Calculated surface energy, ionisation energy and band gap for films that contain cadmium

The rows hold 15 films that contain cadmium. Their surface energy, ionisation energy and band gap are calculated values, obtained with PBEsol in Quantum ESPRESSO.

```
crystal           crystal structure    film  surface energy (J/m²)  ionisation energy (eV)  band gap (eV)
CdF2(111)                  fluorite   9.3 Å                   0.39                   8.257           3.13
Rb2CdCl4(100)                I4/mmm  10.4 Å                   0.15                   6.236           3.23
MgCd2S3(11-20)                 P3m1   8.2 Å                   0.48                   6.170           2.09
Zn4CdSeS4(11-20)                R3m   5.8 Å                   0.48                   5.891           2.12
CdHgS2(11-20)                  P3m1   4.1 Å                   0.26                   5.885           1.85
Cd2SeS(11-20)                  P3m1  10.5 Å                   0.33                   5.859           1.49
ZnCd3Se4(11-20)                P3m1   6.3 Å                   0.31                   5.855           1.83
AlInCdO4(11-20)                 R3m   5.0 Å                   1.09                   5.699           1.00
CdSe(10-10)                wurtzite  14.9 Å                   0.30                   5.657           0.99
ZnCd2Hg2S5(100)                Imm2   6.1 Å                   0.40                   5.643           1.19
Zn4CdSe5(100)                 I-4m2   6.1 Å                   0.42                   5.543           1.66
ZnCd3Te4(010)                    Cm   6.8 Å                   0.25                   5.447           1.92
CdAg2SiTe4(100)               I-42m  15.7 Å                   0.45                   5.436           0.80
CdGeN2(11-20)                  P3m1   4.9 Å                   0.93                   5.368           0.25
MnCdTe2(11-20)                 P3m1   4.5 Å                   0.29                   4.980           0.83
```

The band gap of Rb2CdCl4(100) is the largest here, at 3.23 eV. That of CdGeN2(11-20) is the smallest, at 0.25 eV. Band gap and ionisation energy go together, as a rule. A larger band gap mostly comes with a higher ionisation energy. Exceptions exist. Take ZnCd3Te4(010): its band gap, 1.92 eV, is larger than that of Cd2SeS(11-20), 1.49 eV. Yet its ionisation energy, 5.447 eV, is lower than that of Cd2SeS(11-20), 5.859 eV.